Calculated band gap, effective electron mass and effective hole mass of crystals that contain oxygen

For 6 crystals that contain oxygen, the table lists band gap, effective electron mass and effective hole mass as calculated at the WC level in SIESTA 5.4.2. All structures used here had first been relaxed with PBEsol. The mean atomic mass is not a calculated result but follows directly from the formula.

| crystal | structure | mean atomic mass (u) | band gap (eV) | electron mass (mₑ) | hole mass (mₑ) |
|---|---|---|---|---|---|
| MgZn4O5 | I-4m2 | 36.6 | 1.2 | 0.192 | 0.633 |
| ZrSnPb2O6 | I4mm | 72.0 | 2.3 | 0.319 | 0.654 |
| Y2GaInO6 | P-6m2 | 45.8 | 2.3 | 0.377 | 1.148 |
| BaSrZr2O6 | Amm2 | 50.3 | 3.2 | 0.516 | 1.278 |
| LuPO4 | I4_1/amd | 45.0 | 5.9 | 0.458 | 2.774 |
| TaNb3O10 | P1 | 44.3 | 2.6 | 1.321 | 4.118 |

LuPO4 has the largest band gap in the table, at 5.9 eV, and MgZn4O5 the smallest, at 1.2 eV. Where the band gap is larger, the effective hole mass tends to be larger too. BaSrZr2O6 and TaNb3O10 go against this: BaSrZr2O6 has the larger band gap of the two (3.2 eV against 2.6 eV), yet its effective hole mass is smaller (1.278 mₑ against 4.118 mₑ).